How crystals that contain nickel differ in densities of states near the Fermi level

Here are 8 crystals that contain nickel, with their densities of states near the Fermi level as calculated with PBE using Elk 10.4.9. The structures themselves come from an earlier relaxation with PBEsol. No calculation was needed for the mean atomic mass, which the formula determines.

| crystal | mean atomic mass (u) | DOS within 0.2 eV of the Fermi level (states/eV per atom) |
|---|---|---|
| BeNi (CsCl type) | 33.85 | 0.475 |
| NiO (zinc blende) | 37.35 | 0.914 |
| Ti2Ni (antifluorite) | 51.48 | 1.759 |
| Ni3P (Cu3Au type) | 51.76 | 0.985 |
| NiRuGe2 (P4/mmm) | 76.26 | 0.496 |
| NiAg2Sn (Pm) | 98.29 | 0.435 |
| Ni2Pt (P-3m1) | 104.16 | 2.502 |
| Ni3Au3Sn2 (R-3m) | 125.55 | 0.454 |

Looking at density of states near the Fermi level alone, Ni2Pt leads with 2.502 states/eV per atom, and NiAg2Sn trails with 0.435 states/eV per atom. No clear pattern links mean atomic mass and density of states near the Fermi level among these crystals.